## Calculated mean nearest-neighbour distances of crystals that contain gallium

The table reports mean nearest-neighbour distances for 10 crystals that contain gallium. These values were not measured but calculated, with PBEsol+D3 in SIESTA 5.4.2. The column of mean atomic masses is given by the formula of each crystal rather than by the calculations.

| crystal | mean nearest-neighbour distance (Å) | mean atomic mass (u) |
|---|---|---|
| GaInSb2 (P3m1) | 2.6975 | 107.02 |
| GaInSb2 (Ima2) | 2.6968 | 107.02 |
| GaInSb2 (R3m) | 2.6945 | 107.02 |
| GaInAs2 (P3m1) | 2.5056 | 83.60 |
| Ga3SbAs2 (I-4m2) | 2.5016 | 80.13 |
| Ga6Sb2As3P (P1) | 2.4476 | 76.47 |
| Ga5Sb4N (I-4) | 2.3077 | 84.97 |
| GaBP2 (P3m1) | 2.0810 | 35.62 |
| Ga3BN4 (P-43m) | 1.7469 | 34.50 |
| GaBN2 (P-4m2) | 1.7046 | 27.14 |

In most cases, the mean nearest-neighbour distance is larger where the mean atomic mass is higher. One deviation is seen for Ga5Sb4N compared with Ga3SbAs2: the mean atomic mass is higher for Ga5Sb4N (84.97 u) than for Ga3SbAs2 (80.13 u), whereas the mean nearest-neighbour distance of Ga5Sb4N (2.3077 Å) is smaller than that of Ga3SbAs2 (2.5016 Å). The largest mean nearest-neighbour distance in the table is found for GaInSb2 (P3m1) (2.6975 Å), and the smallest mean nearest-neighbour distance for GaBN2 (1.7046 Å).